Calculated minimum direct gap and electron affinity for sheets that contain bismuth

The table lists minimum direct gap and electron affinity for 19 sheets that contain bismuth, all calculated at the PBE level with GPAW.

| crystal | minimum direct gap (eV) | electron affinity (eV) |
|---|---|---|
| SrBi2O4 | 2.99 | 1.95 |
| YBiI6 | 3.02 | 3.60 |
| Bi2SeS2 | 1.35 | 3.83 |
| BiI3 | 2.69 | 4.03 |
| BiSbI6 | 2.46 | 4.03 |
| BiBr3 | 3.08 | 4.31 |
| BiCl3 | 3.37 | 4.43 |
| PbBi2Te4 | 1.25 | 4.44 |
| BiAsTe2Se | 0.95 | 4.50 |
| GaGeBiSe4 | 0.62 | 4.76 |
| GeBiSbSe4 | 1.03 | 4.76 |
| InBiS3 | 1.83 | 4.76 |
| GaBi2SbTe6 | 0.64 | 4.83 |
| Bi2Sb2Te2SeS3 | 1.20 | 4.94 |
| Bi2TeSeS | 1.24 | 4.95 |
| BiSb5Se9 | 0.76 | 5.00 |
| Bi2Se2S | 1.24 | 5.09 |
| BiSb5S9 | 0.83 | 5.23 |
| BiPS3 | 0.76 | 5.31 |

At 5.31 eV, the electron affinity of BiPS3 is the largest in the set, while SrBi2O4 sits at the bottom with 1.95 eV. A larger electron affinity tends to come with a smaller minimum direct gap in this set. Not every pair fits. Bi2Se2S has 5.09 eV for the electron affinity and GaGeBiSe4 has 4.76 eV, but the minimum direct gap of Bi2Se2S (1.24 eV) is larger than that of GaGeBiSe4 (0.62 eV). For BiCl3 the electron affinity is 4.43 eV and for PbBi2Te4 it is 4.44 eV, nearly equal. The minimum direct gap, however, is 3.37 eV for BiCl3 and 1.25 eV for PbBi2Te4. Splitting the table, the 3 crystals that contain iodine give a mean electron affinity of 3.89 eV, and the remaining ones 4.57 eV.